### Density of states near the Fermi level and Fermi velocity in a set of elemental crystals

The table below lists the density of states near the Fermi level and Fermi velocity of 12 elemental crystals, and every value in it was calculated with PBEsol in FLEUR. For these calculations we started from crystal structures that had been relaxed with PBE.

```
crystal        DOS within 0.2 eV of the Fermi level (states/eV per atom)  mean Fermi velocity (×10⁵ m/s)
Au (bcc)                                                            0.30                           13.63
Cu (fcc)                                                            0.31                           10.67
Al (P6_3/mmc)                                                       0.41                           13.02
Bi (Pm-3m)                                                          0.57                           16.37
Co (P6_3/mmc)                                                       0.92                            3.23
Ta (hcp)                                                            1.29                            4.81
Pd (bcc)                                                            1.34                            4.58
Ta (bcc)                                                            1.36                            5.89
Cr (fcc)                                                            1.84                            3.20
Mn (bcc)                                                            2.05                            2.59
Ti (bcc)                                                            2.31                            2.95
La (bcc)                                                            2.97                            2.82
```

Of all the crystals listed, Bi has the highest Fermi velocity (16.37 ×10⁵ m/s) and Mn the lowest (2.59 ×10⁵ m/s). In most cases, the crystal with the higher density of states near the Fermi level of a pair is also the one whose Fermi velocity is lower, so one property tends to fall as the other rises. Not every pair follows the trend, however. Ta (bcc) has a higher density of states near the Fermi level than Co, with 1.36 states/eV per atom compared with 0.92 states/eV per atom, but its Fermi velocity of 5.89 ×10⁵ m/s is higher than the 3.23 ×10⁵ m/s of Co. A second exception comes from Bi and Cu. Of the two, Bi has the higher density of states near the Fermi level, 0.57 states/eV per atom against 0.31 states/eV per atom, yet its Fermi velocity of 16.37 ×10⁵ m/s is higher than the 10.67 ×10⁵ m/s of Cu.